### A survey of minimum direct gap, ionisation energy and electron affinity in films with (11-20) faces

This table gathers the minimum direct gap, ionisation energy and electron affinity of 13 films with (11-20) faces, all computed at the HSE06@PBE level with GPAW 26.7.0. The atomic positions and cell shapes come from a prior relaxation at the PBE level.

| crystal | crystal structure | film | minimum direct gap (eV) | ionisation energy (eV) | electron affinity (eV) |
|---|---|---|---|---|---|
| BaCO3(11-20) | R3m | 10.8 Å | 5.635 | 6.54 | 0.984 |
| RbClO3(11-20) | R3m | 6.1 Å | 6.777 | 7.62 | 0.897 |
| Mg3ZnO4(11-20) | P3m1 | 4.9 Å | 3.902 | 6.75 | 2.854 |
| GaBP2(11-20) | P3m1 | 5.3 Å | 1.090 | 5.74 | 4.986 |
| AlGa2As2P(11-20) | P3m1 | 4.0 Å | 2.603 | 5.91 | 3.377 |
| SrPbF4(11-20) | R-3m | 8.4 Å | 6.274 | 7.48 | 1.220 |
| ZnCd2SeS2(11-20) | P3m1 | 8.3 Å | 2.570 | 6.61 | 4.041 |
| AlBPN(11-20) | P3m1 | 11.1 Å | 2.271 | 5.42 | 3.147 |
| GaBAs2(11-20) | R3m | 11.2 Å | 1.274 | 5.03 | 4.080 |
| NaBiSeS(11-20) | R3m | 8.3 Å | 2.552 | 5.31 | 2.948 |
| HgAs2O6(11-20) | P-31m | 5.0 Å | 4.340 | 8.66 | 4.382 |
| Li2TaSbO6(11-20) | R-3 | 10.4 Å | 3.964 | 8.42 | 4.455 |
| Sr2IBrCl2(11-20) | R3m | 4.8 Å | 5.067 | 7.06 | 1.995 |

Among these crystals, HgAs2O6(11-20) has the highest ionisation energy, at 8.66 eV, and GaBAs2(11-20) the lowest, at 5.03 eV. Crystals with a larger minimum direct gap tend, on the whole, to have a higher ionisation energy as well. The trend fails for BaCO3(11-20) against Li2TaSbO6(11-20): BaCO3(11-20) leads in minimum direct gap (5.635 eV against 3.964 eV), but its ionisation energy is lower (6.54 eV against 8.42 eV). Mg3ZnO4(11-20) and Li2TaSbO6(11-20) have nearly the same minimum direct gap, 3.902 eV and 3.964 eV, but clearly different ionisation energies: 6.75 eV and 8.42 eV.